### Calculated band gap, mean nearest-neighbour distance and formation energy of crystals of 5 elements

Below are the band gap, mean nearest-neighbour distance and formation energy of 13 crystals of 5 elements, each obtained from a PBE calculation in VASP.

```
crystal,structure,band gap (eV),mean nearest-neighbour distance (Å),formation energy (eV/atom)
YScSiGeO7,P1,4.51,1.78,-2.8948
HfSiGe2Sn4O16,Fmmm,1.08,1.95,-1.9072
KNaTaNbO6,Pmm2,1.88,2.10,-2.6015
Ga3In3SbAs4P,Pm,0.00,2.54,-0.2311
K4NbVAg2S8,F222,1.41,2.55,-0.9896
Ga4In4Sb4As3P,P3m1,0.00,2.57,-0.1891
NaLi2ZrCuSe4,P-42m,2.07,2.60,-1.0681
Ga4In4TeSe6S,Amm2,0.00,2.63,-0.4689
K2Na2Pb2P3N,Fmm2,0.00,2.63,0.0896
Ge2BiSbTe2Se3,Cm,0.00,2.69,-0.1788
ScGeBiTe2Se2,Pmm2,0.00,2.75,-0.5502
In2Cu2Au3SnBi,P3m1,0.00,2.75,-0.0351
CsKAgAuCl6,F-43m,0.00,2.78,-1.0406
```

Where the band gap is larger, the mean nearest-neighbour distance is usually smaller. NaLi2ZrCuSe4 runs against this: its band gap is larger than that of HfSiGe2Sn4O16 (2.07 eV against 1.08 eV), yet its mean nearest-neighbour distance is larger (2.60 Å against 1.95 Å). For CsKAgAuCl6 the mean nearest-neighbour distance is 2.78 Å, the largest mean nearest-neighbour distance listed. For YScSiGeO7 it is 1.78 Å, the smallest mean nearest-neighbour distance listed.